Crystals of three elements: maximum atomic spin moment, volume per atom and density

Here we give the maximum atomic spin moment, volume per atom and density of 7 crystals of three elements. The values come from HSE12 calculations in the unnamed plane-wave code.

| crystal | max. spin moment of an atom (μB) | volume per atom (Å³) | density (g/cm³) |
|---|---|---|---|
| Ir3WO8 (Immm) | 0.371 | 10.748 | 11.439 |
| Ti3WO8 (Immm) | 0.939 | 10.525 | 5.988 |
| TiAlAg2 (P4/mmm) | 1.188 | 16.849 | 7.160 |
| Al2CoPd6 (Cm) | 2.636 | 14.492 | 9.567 |
| GaFe2Pt (F-43m) | 3.330 | 13.599 | 11.493 |
| Fe2PtPb (F-43m) | 3.410 | 16.143 | 13.217 |
| Fe2PtSn (F-43m) | 3.435 | 15.233 | 11.595 |

Fe2PtSn has the largest maximum atomic spin moment in the table, 3.435 μB. Ir3WO8 has the smallest, 0.371 μB. The maximum atomic spin moment and the density tend to rise together. A larger maximum atomic spin moment usually comes with a higher density. Compare TiAlAg2 and Ir3WO8: maximum atomic spin moment 1.188 μB and 0.371 μB, density 7.160 g/cm³ and 11.439 g/cm³. Here the crystal with the larger maximum atomic spin moment has the lower density, against the trend. Split the table in two. The 3 crystals that contain platinum have a mean maximum atomic spin moment of 3.392 μB. The remaining ones average 1.284 μB.